We calculate the formation energy, bulk modulus and Young's modulus of 8 crystals of space group Cm that contain tellurium with PET-OMat-S+D3(BJ), using UPET, and collect the results in the table below. The column for mean atomic mass comes from the formula alone.

| crystal | formation energy (eV/atom) | mean atomic mass (u) | bulk modulus (GPa) | Young's modulus (GPa) |
|---|---|---|---|---|
| Al8Te2Se3S3 | -0.6202 | 50.26 | 27 | 33 |
| Ga8Te2Se3S3 | -0.5234 | 71.63 | 29 | 40 |
| Mo2TeSeS2 | -0.7285 | 77.10 | 61 | 97 |
| In8Te2Se3S3 | -0.4591 | 94.18 | 26 | 32 |
| W4TeSe6S | -0.5344 | 114.07 | 55 | 88 |
| GeSnSb4Te8 | -0.1492 | 121.37 | 40 | 47 |
| Cd2Hg2Te3Se | -0.2392 | 135.97 | 40 | 32 |
| Bi4AsTe3SeBr | -0.2426 | 145.25 | 34 | 42 |

We see no steady trend of the Young's modulus in the series Al8Te2Se3S3 33 GPa, Ga8Te2Se3S3 40 GPa, In8Te2Se3S3 32 GPa, although only one element moves down its group. In most cases, a higher Young's modulus goes together with a higher bulk modulus. One departure is seen for Ga8Te2Se3S3, whose Young's modulus of 40 GPa is higher than the 32 GPa of Cd2Hg2Te3Se, while its bulk modulus of 29 GPa is lower than the 40 GPa of Cd2Hg2Te3Se.